**Computed formation energy, effective electron mass and minimum direct gap for crystals that contain zinc**

We calculated the formation energy, effective electron mass and minimum direct gap of 10 crystals that contain zinc with r2SCAN in the unnamed plane-wave code. The table collects the results. The mean atomic mass is not computed but derived from the chemical formula.

| crystal | structure | formation energy (eV/atom) | electron mass (mₑ) | minimum direct gap (eV) | mean atomic mass (u) |
|---|---|---|---|---|---|
| SrZnF4 | Cmc2_1 | -3.401 | 0.539 | 5.434 | 38.17 |
| Zn2CdSn3Se3S3 | P31m | -0.495 | 0.426 | 1.187 | 77.70 |
| ZnPbS2 | P-4m2 | -0.620 | 0.357 | 1.937 | 84.17 |
| MgZnGe2O6 | R3 | -2.052 | 0.302 | 3.934 | 33.09 |
| CaZn3O4 | R3m | -1.895 | 0.252 | 1.480 | 37.53 |
| ZnBeTeSe | P3m1 | -0.669 | 0.175 | 1.843 | 70.24 |
| Mg2Zn3Te3Se2 | R3m | -0.871 | 0.165 | 1.202 | 78.55 |
| Zn5Cd2Te6S | R3m | -0.564 | 0.156 | 0.667 | 96.38 |
| Mg2Zn2HgSe5 | I-4m2 | -0.961 | 0.151 | 1.405 | 77.48 |
| Zn3HgTeS3 | Cm | -0.633 | 0.130 | 0.446 | 77.56 |

As a tendency, a larger minimum direct gap is found together with a larger effective electron mass. Against this tendency, Zn2CdSn3Se3S3 has a larger effective electron mass than ZnBeTeSe (0.426 mₑ and 0.175 mₑ) and still a smaller minimum direct gap (1.187 eV and 1.843 eV). Averaged over the 4 crystals that contain tellurium, the effective electron mass is 0.157 mₑ. The remaining crystals average 0.338 mₑ. These calculations do not show whether all of these crystals can be made, and some exist only on paper.